**Table: mean nearest-neighbour distance, minimum direct gap, effective hole mass and effective electron mass for crystals of space group Cm**

The table below gives the mean nearest-neighbour distance, minimum direct gap, effective hole mass and effective electron mass of 10 crystals of space group Cm, all calculated with LDA in SIESTA 5.4.2.

\begin{tabular}{lrrrr}
\hline
crystal & mean nearest-neighbour distance (Å) & minimum direct gap (eV) & hole mass (mₑ) & electron mass (mₑ) \\
\hline
Li3TaNb2O9 & 1.9123 & 3.1 & 1.55 & 0.96 \\
AlGaS3 & 2.2911 & 1.2 & 0.94 & 0.52 \\
AlGaO3 & 1.8142 & 3.5 & 3.48 & 0.33 \\
MgZnO2 & 1.9494 & 2.1 & 0.84 & 0.27 \\
YGaN2 & 2.0259 & 1.4 & 0.66 & 0.25 \\
GaInSeS & 2.4418 & 1.3 & 0.29 & 0.20 \\
AlGaSe3 & 2.4382 & 0.9 & 0.71 & 0.18 \\
Mg3Zn3Se5S & 2.4331 & 1.8 & 0.35 & 0.14 \\
CaCu2SnSe3S & 2.3954 & 0.5 & 0.64 & 0.13 \\
Al2In4As3P3 & 2.4835 & 0.8 & 0.14 & 0.07 \\
\hline
\end{tabular}

- Of the crystals in the table, Li3TaNb2O9 has the largest effective electron mass, 0.96 mₑ, and Al2In4As3P3 the smallest effective electron mass, 0.07 mₑ.
- Crystals with a larger effective electron mass mostly have a larger effective hole mass as well, though not without exceptions.
- Compare GaInSeS with CaCu2SnSe3S: effective electron mass 0.20 mₑ against 0.13 mₑ, effective hole mass 0.29 mₑ against 0.64 mₑ. The effective electron mass of GaInSeS is larger, and still its effective hole mass is smaller.
- The 3 crystals that contain oxygen have a mean effective electron mass of 0.52 mₑ. For the others the mean is 0.21 mₑ.